The values in the table are computed ones: the surface energy and mean nearest-neighbour distance of 10 films with (010) faces, from CHGNet 0.3.0+D3(BJ) runs in the chgnet package.

```
crystal            crystal structure    film  surface energy (J/m²)  mean nearest-neighbour distance (Å)
Al2Ga2SbAsP2(010)                 Cm  10.0 Å                   0.62                               2.3827
TaNbO5(010)                   P2_1/m   5.7 Å                   0.66                               1.8874
Cd2SnO4(010)                    Pbam  14.9 Å                   0.96                               2.1341
SiGeO4(010)                     Cmmm  12.4 Å                   1.15                               1.8018
ZrHfO4(010)                     Pmmn   7.1 Å                   1.15                               2.0322
GeSnO4(010)                     Cmmm   9.8 Å                   1.20                               1.9405
AlGa4InN6(010)                    Cm   4.9 Å                   1.38                               1.8960
TiPtSi(010)                     Pnma   3.8 Å                   1.63                               2.4859
HfO2(010)                     Pca2_1   5.0 Å                   1.71                               2.0049
MgZn2CdO4(010)                  Amm2   4.0 Å                   2.18                               1.9694
```

In the mean nearest-neighbour distance column the two ends are TiPtSi(010) and SiGeO4(010): TiPtSi(010) has the largest mean nearest-neighbour distance with 2.4859 Å, and SiGeO4(010) the smallest mean nearest-neighbour distance with 1.8018 Å. We looked for a trend between the mean nearest-neighbour distance and the surface energy here and found none worth stating. For TaNbO5(010) the mean nearest-neighbour distance is 1.8874 Å, for AlGa4InN6(010) it is 1.8960 Å, almost the same. Their surface energy, on the other hand, is 0.66 J/m² and 1.38 J/m².